The following table contains calculated values: the minimum direct gap, ionisation energy and electron affinity of 9 films with (11-20) faces that contain arsenic, obtained with r2SCAN+rVV10 in VASP 6.6.1. The geometries entering these calculations come from an earlier relaxation with PBEsol.

| crystal | crystal structure | film | minimum direct gap (eV) | ionisation energy (eV) | electron affinity (eV) |
|---|---|---|---|---|---|
| Ga2AsN(11-20) | P3m1 | 3.6 Å | 2.34 | 5.5 | 3.195 |
| Ga2In2SbAsP2(11-20) | – | 8 Å, Sb at the surface | 1.76 | 5.2 | 3.740 |
| Ga4AsPN2(11-20) | – | 7 Å, P at the surface | 0.86 | 5.3 | 4.435 |
| GaInAsP(11-20) | – | 8 Å, As at the surface | 1.80 | 5.5 | 3.760 |
| Ga2In2AsP2N(11-20) | – | 8 Å, N at the surface | 1.30 | 5.4 | 4.092 |
| AlIn2Sb2As(11-20) | P3m1 | 6.6 Å | 0.66 | 5.1 | 4.643 |
| Al3Ga2AsP4(11-20) | R3m | 5.8 Å | 0.63 | 5.7 | 5.109 |
| AlGaInAs3(11-20) | P3m1 | 10.3 Å | 1.43 | 5.3 | 4.235 |
| In3As2P(11-20) | P3m1 | 8.5 Å | 1.32 | 5.3 | 3.939 |

On the whole, the crystals with the larger minimum direct gap are those with the smaller electron affinity. Not every pair follows this pattern. For GaInAsP(11-20) the minimum direct gap is 1.80 eV and for Ga2In2SbAsP2(11-20) it is 1.76 eV, so GaInAsP(11-20) has the larger minimum direct gap, yet the electron affinity of GaInAsP(11-20), 3.760 eV, is larger than the 3.740 eV of Ga2In2SbAsP2(11-20). A mean minimum direct gap of 0.91 eV is found for the 3 crystals that contain aluminium, compared with 1.56 eV for the rest. Ga2AsN(11-20) shows the largest minimum direct gap in the table (2.34 eV), while the smallest belongs to Al3Ga2AsP4(11-20) (0.63 eV).